Crystals that contain tellurium: calculated minimum direct gaps

Table 1 gives calculated values of minimum direct gaps for 7 crystals that contain tellurium. The calculations used PBE+D3(BJ) and were run in ABINIT. The geometries used here come from an earlier relaxation with PBEsol. The mean atomic mass requires no calculation beyond the formula of each crystal.

| crystal | structure | minimum direct gap (eV) | mean atomic mass (u) |
|---|---|---|---|
| MgTe | P6_3mc | 2.50 | 76 |
| KAlTe2 | I4/mcm | 1.75 | 80 |
| ZnTe | P6_3mc | 1.40 | 96 |
| Mg2HgTe2Se | P3m1 | 0.71 | 97 |
| MgCd2Te3 | I-4m2 | 1.27 | 105 |
| MgCd5Te6 | P3m1 | 0.97 | 113 |
| HgTe | P3_221 | 0.54 | 164 |

The minimum direct gap ranges from 0.54 eV for HgTe to 2.50 eV for MgTe. The data show a tendency for the minimum direct gap and the mean atomic mass to move in opposite directions. A crystal with a larger minimum direct gap mostly has a lower mean atomic mass. A counterexample is found in MgCd2Te3 and Mg2HgTe2Se. With 1.27 eV against 0.71 eV, MgCd2Te3 has the larger minimum direct gap. With 105 u against 97 u, its mean atomic mass is still higher than that of Mg2HgTe2Se.